Computed density of states near the Fermi level, lattice parameter a and Fermi velocity for a set of crystals with the Heusler structure

Calculated values of density of states near the Fermi level, lattice parameter a and Fermi velocity are reported here for 10 crystals with the Heusler structure. They were obtained with GPAW 26.7.0 at the r2SCAN level.

\begin{tabular}{lrrr}
\hline
crystal & DOS within 0.2 eV of the Fermi level (states/eV per atom) & a (Å) & mean Fermi velocity (×10⁵ m/s) \\
\hline
LiMg2Pd & 0.377 & 6.46 & 8.9 \\
NbCo2Pt & 0.904 & 6.07 & 3.5 \\
TiGaNi2 & 0.792 & 5.84 & 3.1 \\
HfPt2Sn & 0.470 & 6.61 & 6.8 \\
LiNi2Ge & 0.622 & 5.63 & 4.8 \\
Li2MgIn & 0.281 & 6.68 & 10.7 \\
Sc2ZnPd & 0.592 & 6.63 & 5.3 \\
Au2PdSn & 0.425 & 6.62 & 8.1 \\
LiMg2Hg & 0.241 & 6.75 & 11.6 \\
Al2RhRu & 0.260 & 5.97 & 8.9 \\
\hline
\end{tabular}

In most cases, a crystal whose lattice parameter a is larger also has a Fermi velocity that is higher. Sc2ZnPd and Al2RhRu provide a counterexample. The lattice parameter a of Sc2ZnPd is larger (6.63 Å against 5.97 Å), but the Fermi velocity of Sc2ZnPd is lower (5.3 ×10⁵ m/s against 8.9 ×10⁵ m/s). A mean lattice parameter a of 6.63 Å is found for the 3 crystals that contain magnesium, and a mean of 6.20 Å for all others. LiMg2Hg shows the largest lattice parameter a of all entries, 6.75 Å. At the other end of the range lies LiNi2Ge, with 5.63 Å.